Here 8 films that contain germanium appear with their density of states near the Fermi level, surface energy, mean nearest-neighbour distance and work function, each computed with LDA using CP2K 2026.2.

```
crystal         crystal structure    film  DOS within 0.2 eV of the Fermi level (states/eV per atom)  surface energy (J/m²)  mean nearest-neighbour distance (Å)  work function (eV)
Cu2GeSe3(010)                Imm2  11.7 Å                                                       0.12                   0.47                                2.321                 4.8
SiGe2C(11-20)                P3m1   3.5 Å                                                       0.12                   0.74                                1.945                 4.4
Si2Ge2SnC(100)               Imm2   5.4 Å                                                       0.30                   0.92                                2.141                 4.9
ZrGe(100)               NiAs type   9.4 Å                                                       0.55                   1.71                                2.667                 4.4
TiGe2(010)                   Fddd   4.3 Å                                                       0.72                   1.77                                2.576                 4.7
TiSiGe(001)                  C2/c   4.4 Å                                                       0.72                   1.90                                2.486                 4.0
NiGe(100)                    Pnma   5.3 Å                                                       0.53                   1.96                                2.302                 4.5
Ni3Ge(111)             Cu3Au type   6.1 Å                                                       1.23                   2.11                                2.429                 5.0
```

The mean nearest-neighbour distance peaks at 2.667 Å for ZrGe(100) and bottoms out at 1.945 Å for SiGe2C(11-20). A higher density of states near the Fermi level tends to go with a larger mean nearest-neighbour distance. Ni3Ge(111) and ZrGe(100) go against this tendency: Ni3Ge(111) has the higher density of states near the Fermi level (1.23 states/eV per atom against 0.55 states/eV per atom), yet its mean nearest-neighbour distance is smaller (2.429 Å against 2.667 Å).